**The maximum gap near the Fermi level and substitution energy of point defects in crystals that contain nitrogen**

The maximum gap near the Fermi level and substitution energy of 8 point defects in crystals that contain nitrogen were calculated with r2SCAN by means of the unnamed code. The values are reported in the table below.

<table>
<tr><th>crystal</th><th>crystal structure</th><th>defect</th><th>max. gap near the Fermi level (eV)</th><th>substitution energy (eV)</th></tr>
<tr><td>Sc3Ga2InN6</td><td>P3m1</td><td>O-doped, cell of 48 atoms</td><td>1.5</td><td>-2.51</td></tr>
<tr><td>GaInN2</td><td>Cm</td><td>Ge-doped, cell of 36 atoms</td><td>0.6</td><td>1.49</td></tr>
<tr><td>AgBC4N4</td><td>P-43m</td><td>P-doped, cell of 40 atoms</td><td>3.8</td><td>1.51</td></tr>
<tr><td>BN</td><td>–</td><td>O-doped, sheet, cell of 32 atoms</td><td>4.9</td><td>1.99</td></tr>
<tr><td>ZnCN2</td><td>I-42d</td><td>Se-doped, cell of 32 atoms</td><td>1.3</td><td>2.53</td></tr>
<tr><td>Al2GaInN4</td><td>Cm</td><td>Mg-doped, cell of 32 atoms</td><td>2.3</td><td>3.07</td></tr>
<tr><td>Si3N4</td><td>P6_3/m</td><td>C-doped, cell of 42 atoms</td><td>2.8</td><td>3.51</td></tr>
<tr><td>ScInN2</td><td>Pmn2_1</td><td>C-doped, cell of 32 atoms</td><td>1.0</td><td>4.11</td></tr>
</table>

At one end of the range lies C-doped ScInN2, with a substitution energy of 4.11 eV, and at the other end lies O-doped Sc3Ga2InN6, with a substitution energy of -2.51 eV. For these crystals, knowledge of the maximum gap near the Fermi level gives no clear indication of the substitution energy. Of the crystals listed, 3 contain gallium. Their mean substitution energy is 0.68 eV, against 2.73 eV for the others.

The defects are neutral, and their energies refer to atoms exchanged with the pure elements.